The calculated bulk modulus and maximum zone-centre phonon frequency without LO shift of a set of crystals of three elements

For each of 9 crystals of three elements, the table gives the bulk modulus and maximum zone-centre phonon frequency without LO shift, computed with SevenNet-l3i5 using the SevenNet code.

```
crystal	structure	bulk modulus (GPa)	max. phonon at Γ, no LO shift (cm⁻¹)
VMo2C3	P-6m2	348	745.81
VCrN2	P4/mmm	281	511.69
TaW2N3	P-3m1	247	631.88
HfSi5N8	Pm	199	1048.51
Ta2Al3Pt	P6_3/mmc	187	567.12
SrHfCu10	P6/mmm	110	297.87
LaAlAu	P6_3/mmc	61	227.08
MgZnSe2	Cmmm	45	285.63
Ga5BiSb4	R3m	24	177.82
```

A higher maximum zone-centre phonon frequency without LO shift tends to go with a higher bulk modulus in this table. The comparison of HfSi5N8 with VCrN2 goes against the trend. With 1048.51 cm⁻¹ to 511.69 cm⁻¹, HfSi5N8 has the higher maximum zone-centre phonon frequency without LO shift, but with 199 GPa to 281 GPa, its bulk modulus is the lower of the two.